We calculated the band gap and volume per atom of 11 crystals that contain fluorine with AM05, using SIESTA, and collect the results in the table below. The mean atomic mass is determined by the composition and is therefore not an outcome of the calculations.

```
crystal           mean atomic mass (u)  band gap (eV)  volume per atom (Å³)
CaF2 (fluorite)                  26.02          7.390                 13.45
CaClF (P4/nmm)                   31.51          5.768                 17.11
ZnPbF4 (Cmc2_1)                  58.10          4.638                 14.29
RbTlSnF6 (P3m1)                  58.06          4.532                 17.93
PbF2 (Pnma)                      81.73          4.297                 16.29
PbClF (P4/nmm)                   87.22          3.379                 20.38
InF3 (ReO3 type)                 42.95          3.288                 18.28
Cs2PtF6 (Fm-3m)                  63.88          2.740                 20.56
SnClF (P4/nmm)                   57.72          2.429                 19.46
Rb2MnF6 (Fm-3m)                  37.76          2.405                 17.75
Rb2HgF4 (I4/mmm)                 63.93          2.181                 20.27
```

With a band gap of 7.390 eV, CaF2 stands at the upper end of the range, while Rb2HgF4, at 2.181 eV, marks the lower end. For the majority of entries, a crystal whose band gap is larger than that of another has a smaller volume per atom. Comparing PbClF and Rb2MnF6 shows a deviation from this behaviour, since PbClF combines a larger band gap (3.379 eV against 2.405 eV) with a volume per atom that is larger (20.38 Å³ against 17.75 Å³).